Net spin moment per atom and formation energy across crystals that contain cadmium

The table below lists 13 crystals that contain cadmium with their net spin moment per atom and formation energy, all calculated with PBE+U in VASP.

```
crystal              net moment per atom (μB)  formation energy (eV/atom)
CdFeNiO4 (Cmcm)                         0.286                       -1.21
V2Cd3O7 (Cmc2_1)                        0.167                       -1.90
Mn6CrCdO12 (R-3)                        1.300                       -1.93
GdCd2Ni4 (I4/mcm)                       1.015                       -0.11
Ta2Cd2Fe2O9 (P-3c1)                     0.533                       -2.33
BaCdNi4O8 (Imm2)                        0.000                       -1.23
Mn4CdCo3O12 (Im-3)                      1.050                       -1.59
EuCd2Ni4 (I4/mcm)                       0.990                       -0.04
VCd3RhO6 (P-1)                          0.182                       -1.53
Li2CrCdF7 (Ima2)                        0.273                       -2.90
CdFe2F8 (I422)                          0.000                       -2.42
GdZn10Cd (Imma)                         0.602                       -0.15
Cd4Fe6O13 (Fmm2)                        0.000                       -1.52
```

For the 4 crystals that contain iron, the mean net spin moment per atom comes to 0.205 μB. The remaining crystals average 0.620 μB. In this table, the net spin moment per atom and the formation energy show no clear relation to each other.

Calculations of this kind do not tell us whether all of these crystals can actually be made. Some of them exist only on paper.